Summary of band gaps for crystals that contain tungsten

For 16 crystals that contain tungsten we calculated the band gaps with r2SCAN in GPAW 26.7.0. The values are set out in the following table. The crystal structures were relaxed beforehand with PBE+D3(BJ). Mean atomic mass is included for reference. It is set by the formula and is not a calculated quantity.

```
crystal	band gap (eV)	mean atomic mass (u)
NbWTe2Se2 (P3m1)	0.000	114.98
NbWMo2S8 (P3m1)	0.000	60.43
TaWTe2Se2 (P3m1)	0.000	129.66
W2Mo2Se3S5 (Cm)	0.923	79.73
WMoTe2SeS (Pmn2_1)	0.698	107.67
WTeS (P-3m1)	0.325	114.50
WTeSe (P-6m2)	0.755	130.14
W2Te3Se (P3m1)	0.745	138.24
WS2 (CdI2 type)	0.000	82.65
WMoS4 (P-6m2)	0.903	68.01
W3MoTe2Se6 (P3m1)	0.708	114.71
W2MoSeS5 (Cm)	0.909	78.10
TaWSe4 (P-6m2)	0.000	113.45
W3MoTe2Se6 (Pmm2)	0.842	114.71
W2TeSe3 (Pmc2_1)	0.927	122.03
VWTe2Se2 (P3m1)	0.000	107.99
```

A similar mean atomic mass does not guarantee a similar band gap. WTeS (114.50 u) and W3MoTe2Se6 (P3m1) (114.71 u) have band gaps of 0.325 eV and 0.708 eV respectively. The mean atomic mass and the band gap do not appear to be related in any consistent way here. The 7 crystals that contain molybdenum have a mean band gap of 0.712 eV, against 0.306 eV for the remainder.